Tabulated are calculated ionisation energy and minimum direct gap (revPBE, GPAW) for 20 films with (11-20) faces. The calculations use structures previously relaxed with PBE.

| crystal | crystal structure | film | ionisation energy (eV) | minimum direct gap (eV) |
|---|---|---|---|---|
| BaSrF4(11-20) | R-3m | 8.6 Å | 6.29 | 5.4 |
| CaClF(11-20) | P6_3/mmc | 7.8 Å | 6.94 | 5.4 |
| BN(11-20) | wurtzite | 6.4 Å | 6.34 | 4.1 |
| BeTe(11-20) | wurtzite | 14.0 Å | 5.31 | 3.5 |
| ZnS(11-20) | wurtzite | 7.7 Å | 6.15 | 2.7 |
| ZnCdSeS(11-20) | P3m1 | 4.1 Å | 6.04 | 2.6 |
| NaYS2(11-20) | R-3m | 8.0 Å | 4.95 | 2.5 |
| Zn3CdS4(11-20) | – | 8 Å, S at the surface | 6.10 | 2.4 |
| MgZnO2(11-20) | P3m1 | 8.2 Å | 5.58 | 2.2 |
| GaInP2(11-20) | P3m1 | 8.1 Å | 5.38 | 1.8 |
| AlInSbP(11-20) | R3m | 4.3 Å | 5.28 | 1.7 |
| AlGaInP3(11-20) | P3m1 | 8.0 Å | 5.42 | 1.7 |
| ZnCdTe2(11-20) | R3m | 9.0 Å | 5.21 | 1.7 |
| Ag2BrCl(11-20) | R-3m | 8.1 Å | 5.66 | 1.2 |
| TiSiC2(11-20) | P3m1 | 8.0 Å | 4.27 | 0.9 |
| Hg2TeSe(11-20) | P3m1 | 9.1 Å | 5.25 | 0.8 |
| InBP2(11-20) | R3m | 7.4 Å | 4.90 | 0.8 |
| Cs2O(11-20) | R-3m | 10.7 Å | 1.95 | 0.6 |
| AlInAsP(11-20) | R3m | 6.2 Å | 5.19 | 0.6 |
| Cd2SeS(11-20) | R-3m | 7.9 Å | 5.09 | 0.3 |

Crystals with a larger minimum direct gap mostly have a higher ionisation energy as well. NaYS2(11-20) and Ag2BrCl(11-20) run against this trend. The minimum direct gap of NaYS2(11-20) is larger (2.5 eV against 1.2 eV), but its ionisation energy is lower (4.95 eV against 5.66 eV). The trend also fails for BeTe(11-20) versus Zn3CdS4(11-20), where the larger minimum direct gap of BeTe(11-20) (3.5 eV vs. 2.4 eV) is accompanied by a lower ionisation energy (5.31 eV vs. 6.10 eV).